For 18 selenium interstitials, maximum shift of a host atom and defect formation energy were calculated with PET-OMat-S, using UPET. The results are collected below.

```
crystal       crystal structure                                                                      defect  max. shift of a host atom (Å)  defect formation energy (eV)
ZnSe                zinc blende                                           Se interstitial, cell of 33 atoms                           1.21                         2.288
MgCd5Se3S3                   Pm                                           Se interstitial, cell of 25 atoms                           1.37                         1.693
Cr2CdSe4                 spinel                                           Se interstitial, cell of 29 atoms                           1.25                         1.657
SrSe                  rock salt                                           Se interstitial, cell of 33 atoms                           0.53                         1.938
Ge4Te2SeS                    Pm  Se interstitial, −1.5% biaxial strain in the (010) plane, cell of 33 atoms                           2.17                         1.210
Sn3TeSeS                   P3m1                                           Se interstitial, cell of 25 atoms                           1.11                         1.702
TeSe5                        P1                                           Se interstitial, cell of 31 atoms                           2.00                         0.630
CuGeAsSe                    R3m                                           Se interstitial, cell of 29 atoms                           1.25                         1.589
Cd2TeSe                   P-4m2    Se interstitial, +2% biaxial strain in the (001) plane, cell of 33 atoms                           1.25                         0.963
Mg2Cd3Hg3Se8               P222                                           Se interstitial, cell of 33 atoms                           1.06                         1.211
Sr2ZrCu2Se5                C2/m                                           Se interstitial, cell of 31 atoms                           1.24                         1.316
SnSeS                    I4_1md                                           Se interstitial, cell of 25 atoms                           0.97                         1.250
Zn3HgSeS3                  P3m1                                           Se interstitial, cell of 33 atoms                           1.41                         1.967
Al2Se3                       R3                                           Se interstitial, cell of 31 atoms                           1.77                         2.468
HfSiSe                     Pmmn    Se interstitial, −1% biaxial strain in the (100) plane, cell of 25 atoms                           2.00                         5.638
Zn2Cd4Se3S3                P3m1                                           Se interstitial, cell of 37 atoms                           1.26                         1.431
MnSe                       Immm  Se interstitial, +2% biaxial strain in the (11-20) plane, cell of 37 atoms                           1.14                         1.858
CdSe                zinc blende                                           Se interstitial, cell of 33 atoms                           1.26                         2.738
```

No crystal in the table exceeds the defect formation energy of the Se interstitial in HfSiSe, 5.638 eV, and none falls below that of the Se interstitial in TeSe5, 0.630 eV. Compared crystal by crystal, defect formation energy and maximum shift of a host atom follow no recognizable pattern. The Se interstitial in SrSe and the Se interstitial in Zn3HgSeS3 nearly match in defect formation energy (1.938 eV and 1.967 eV), whereas their maximum shifts of a host atom stand clearly apart at 0.53 Å and 1.41 Å. The mean defect formation energy is 1.126 eV among the 4 crystals that contain tellurium and 2.074 eV among the others. The defects are neutral, and their energies are for atoms exchanged with the pure elements.